### Calculated densities of states near the Fermi level of crystals of space group P3m1

Listed: densities of states near the Fermi level of 9 crystals of space group P3m1, computed with r2SCAN in GPAW. Structures were relaxed beforehand with rev-vdW-DF2, not with the method used here. The mean atomic mass column is fixed by composition and is not a result of the calculations.

<table>
<tr><th>crystal</th><th>DOS within 0.2 eV of the Fermi level (states/eV per atom)</th><th>mean atomic mass (u)</th></tr>
<tr><td>Pb3SeC</td><td>0.370</td><td>142.52</td></tr>
<tr><td>TaPtTe2Se2</td><td>0.444</td><td>131.53</td></tr>
<tr><td>NbWTe2Se2</td><td>0.515</td><td>114.98</td></tr>
<tr><td>TaMoSnSe6</td><td>0.365</td><td>96.60</td></tr>
<tr><td>Si2Pb3C3</td><td>0.179</td><td>89.23</td></tr>
<tr><td>NbMoSnSe6</td><td>0.393</td><td>86.82</td></tr>
<tr><td>Si3Ge2PbC2</td><td>0.167</td><td>57.59</td></tr>
<tr><td>TiSeS</td><td>0.156</td><td>52.97</td></tr>
<tr><td>GaBAsN</td><td>0.188</td><td>42.37</td></tr>
</table>

Where the mean atomic mass is higher, the density of states near the Fermi level is usually higher as well. Compare Pb3SeC (mean atomic mass 142.52 u, density of states near the Fermi level 0.370 states/eV per atom) with NbWTe2Se2 (mean atomic mass 114.98 u, density of states near the Fermi level 0.515 states/eV per atom). Pb3SeC has the higher mean atomic mass, yet the lower density of states near the Fermi level. NbWTe2Se2 has the highest density of states near the Fermi level in the table, at 0.515 states/eV per atom. TiSeS has the lowest, at 0.156 states/eV per atom.